Computed maximum zone-centre phonon frequency without LO shift, density and mean nearest-neighbour distance of crystals that contain arsenic

The following 18 crystals that contain arsenic were calculated with PBE. The program was SIESTA. The table shows their maximum zone-centre phonon frequency without LO shift, density and mean nearest-neighbour distance.

| crystal | max. phonon at Γ, no LO shift (cm⁻¹) | density (g/cm³) | mean nearest-neighbour distance (Å) |
|---|---|---|---|
| BaInAs (P3m1) | 150.70 | 5.34 | 3.03 |
| AuSiAs (half-Heusler) | 162.92 | 8.03 | 2.72 |
| In3Sb2As (I-4m2) | 189.40 | 5.34 | 2.80 |
| Na3As (P6_3/mmc) | 215.16 | 2.33 | 2.97 |
| Cu6AsP (P4/mmm) | 244.33 | 7.99 | 2.58 |
| LaRu2As2 (I4/mmm) | 258.54 | 8.39 | 2.64 |
| MgSiAs2 (R-3m) | 260.68 | 4.28 | 2.64 |
| BaRu2As2 (I4/mmm) | 261.19 | 7.41 | 2.67 |
| K2CuAs (Cmcm) | 273.34 | 3.22 | 2.88 |
| In3As2P (I-4m2) | 287.72 | 5.02 | 2.65 |
| In2AsP (P-4m2) | 301.56 | 4.92 | 2.63 |
| NiAs2 (C2/c) | 309.29 | 6.41 | 2.33 |
| AlSbAs2 (P-4m2) | 309.88 | 4.30 | 2.59 |
| AlIn2As3 (I-4m2) | 337.57 | 4.79 | 2.60 |
| AlSb2AsP2 (I-4m2) | 415.42 | 4.13 | 2.57 |
| Al4AsP3 (P-43m) | 421.13 | 2.63 | 2.41 |
| AlSbAsP (P3m1) | 469.96 | 3.74 | 2.52 |
| B3Sb2As (I-4m2) | 638.53 | 5.65 | 2.22 |

Crystals with a larger mean nearest-neighbour distance tend to have a lower maximum zone-centre phonon frequency without LO shift. The rule is not strict. Compare In3As2P and Cu6AsP. The mean nearest-neighbour distance of In3As2P is larger, at 2.65 Å against 2.58 Å. Yet its maximum zone-centre phonon frequency without LO shift is higher: 287.72 cm⁻¹ against 244.33 cm⁻¹. Consider the 5 crystals that contain antimony. Their mean maximum zone-centre phonon frequency without LO shift is 404.64 cm⁻¹. The remaining crystals average 268.01 cm⁻¹. Of all entries, B3Sb2As has the highest maximum zone-centre phonon frequency without LO shift (638.53 cm⁻¹). At the other end stands BaInAs, with 150.70 cm⁻¹.